I ran PBEsol calculations in VASP for 9 crystals that contain carbon and collected their Drude plasma energy, c-axis product of resistivity and mean free path and elastic constant C12 in the table below.

```
crystal,structure,Drude plasma energy (eV),c-axis product of resistivity and mean free path (×10⁻¹⁶ Ω m²),C12 (GPa)
TaNb2CN2,P3m1,3.87,34.30,208.17
TaNbCN,P3m1,4.36,8.37,207.58
NbVBC,P3m1,6.00,7.70,199.96
Hf2CN,P4/mmm,6.51,10.46,174.15
TiWC,P3m1,1.72,35.93,170.34
HfV2C3,P-3m1,3.84,16.33,161.54
Hf2TiC3,I4/mmm,3.19,29.36,154.24
ZrHf2C3,I4/mmm,3.14,32.12,151.01
Ti3CN2,P-3m1,6.60,7.49,145.96
```

I get the highest Drude plasma energy for Ti3CN2, at 6.60 eV, and the lowest Drude plasma energy for TiWC, at 1.72 eV. As a rule in this table, a higher Drude plasma energy goes together with a smaller c-axis product of resistivity and mean free path. TaNb2CN2 and Hf2TiC3 go against this. TaNb2CN2 has the higher Drude plasma energy of the two, 3.87 eV compared with 3.19 eV, but its c-axis product of resistivity and mean free path, 34.30 ×10⁻¹⁶ Ω m², is larger than the 29.36 ×10⁻¹⁶ Ω m² of Hf2TiC3. TaNb2CN2 and HfV2C3 have nearly the same Drude plasma energy (3.87 eV and 3.84 eV) but clearly different c-axis products of resistivity and mean free path: 34.30 ×10⁻¹⁶ Ω m² and 16.33 ×10⁻¹⁶ Ω m². Among the entries, 4 crystals contain nitrogen. Their mean Drude plasma energy is 5.33 eV, while the others average 3.58 eV.